## Work function and density of states near the Fermi level for films that contain carbon

Here we look at 19 films that contain carbon. Their work function and density of states near the Fermi level were calculated with PBE, using SIESTA 5.4.2, and are collected in the table. These calculations start from structures that had already been relaxed with PBEsol.

| crystal | crystal structure | film | work function (eV) | DOS within 0.2 eV of the Fermi level (states/eV per atom) |
|---|---|---|---|---|
| LiC6(10-10) | P6/mmm | 7.5 Å | 5.5 | 0.30 |
| VSiC2(11-20) | P3m1 | 4.7 Å | 4.4 | 0.38 |
| TiC(001) | rock salt | 12.9 Å | 4.3 | 0.14 |
| TiWPC(11-20) | R3m | 9.4 Å | 4.0 | 0.63 |
| TiWC2(11-20) | – | 8 Å, Ti at the surface | 3.9 | 0.50 |
| Nb2CN(10-10) | R-3m | 4.5 Å | 3.9 | 0.64 |
| MoC(11-20) | WC type | 4.3 Å | 3.9 | 0.70 |
| Hf2SiC(100) | Pmn2_1 | 6.4 Å | 3.8 | 0.37 |
| Mo2C(010) | Pbcn | 12.0 Å | 3.7 | 0.62 |
| Hf2CO(10-10) | R-3m | 4.7 Å | 3.4 | 0.44 |
| TaNbC2(11-20) | P-6m2 | 7.6 Å | 3.4 | 0.38 |
| ZrWC2(11-20) | – | 9 Å, W at the surface | 3.4 | 0.54 |
| Ta2C(10-10) | CdI2 type | 10.7 Å | 3.1 | 0.62 |
| Hf2CN(11-20) | R-3m | 6.4 Å | 3.1 | 0.48 |
| Ti4CN(100) | I-4m2 | 4.2 Å | 3.0 | 0.78 |
| V2C(10-10) | CdI2 type | 5.0 Å | 2.8 | 1.27 |
| HfTi2CN2(010) | Imm2 | 6.5 Å | 2.8 | 0.34 |
| ZrHf3CN(010) | Amm2 | 11.3 Å | 2.8 | 0.73 |
| ZrHfCN(110) | P4/mmm | 6.9 Å | 2.7 | 0.25 |

In this table, the work function and the density of states near the Fermi level show no clear relation. In this set, no crystal has a density of states near the Fermi level above that of V2C(10-10) (1.27 states/eV per atom), and none has one below that of TiC(001) (0.14 states/eV per atom).